rVV10 calculations in the unnamed plane-wave code gave the volume per atom, formation energy and density listed here for 11 crystals that contain molybdenum. No calculation is needed for the mean atomic mass: the formula gives it.

```
crystal,structure,volume per atom (Å³),formation energy (eV/atom),density (g/cm³),mean atomic mass (u)
WMoSe6,Amm2,25.6,0.021,6.1,94.20
TiReMo2Te8,Pmm2,26.8,-0.148,7.5,120.56
ZrMo3Te8,Pm,27.2,-0.267,7.1,116.66
MoS3,Cmcm,22.5,-0.325,3.5,48.03
WMo3Te4Se4,P3m1,23.8,-0.325,7.5,108.16
NbWMo2Se8,Pmm2,21.7,-0.606,7.0,91.70
Mo2TeSeS2,P3m1,21.1,-0.628,6.1,77.10
ZrMo2Sn2S10,P-3m1,21.4,-0.743,4.4,56.08
WMo3Se4S4,Cm,20.0,-0.757,6.3,76.32
Ti2MoSe2S4,P3m1,20.1,-1.063,4.4,53.10
WMoO6,Amm2,12.8,-2.167,6.1,46.97
```

The largest volume per atom belongs to ZrMo3Te8 (27.2 Å³), the smallest to WMoO6 (12.8 Å³). The volume per atom mostly rises with the formation energy: a higher formation energy tends to come with a larger volume per atom. WMoSe6 goes against this: its formation energy is higher than that of ZrMo3Te8 (0.021 eV/atom against -0.267 eV/atom), yet its volume per atom is smaller (25.6 Å³ against 27.2 Å³). For the 4 crystals that contain tellurium, the volume per atom averages 24.7 Å³. For the others it averages 20.6 Å³.